Work function, net spin moment per atom and density of states near the Fermi level in films that contain oxygen

The work function, net spin moment per atom and density of states near the Fermi level shown here were calculated for 7 films that contain oxygen with SIESTA at the AM05 level. Structure relaxation had been done beforehand with PBE.

```
crystal	crystal structure	film	work function (eV)	net moment per atom (μB)	DOS within 0.2 eV of the Fermi level (states/eV per atom)
V2O3(0001)	R-3c	4.8 Å	2.68	0.79	0.685
V2SeO3(100)	–	9 Å, Se at the surface	5.10	0.35	0.462
VO2(100)	–	9 Å, O at the surface	5.53	0.33	0.429
V2SO3(100)	–	9 Å, S at the surface	5.65	0.32	0.428
TiVO4(100)	Cmmm	9.8 Å	5.82	0.17	0.362
Cu3SO2(101)	–	8 Å, S at the surface	5.32	0.04	0.489
Cu3SeO2(101)	–	8 Å, Se at the surface	4.97	0.04	0.503
```

TiVO4(100) and V2O3(0001) mark the two ends of the range in work function, with 5.82 eV and 2.68 eV. For most crystals, the higher the density of states near the Fermi level, the smaller the work function. The trend does not always hold. Cu3SO2(101) has a higher density of states near the Fermi level than V2SeO3(100) (0.489 states/eV per atom against 0.462 states/eV per atom), yet its work function is larger: 5.32 eV compared with 5.10 eV.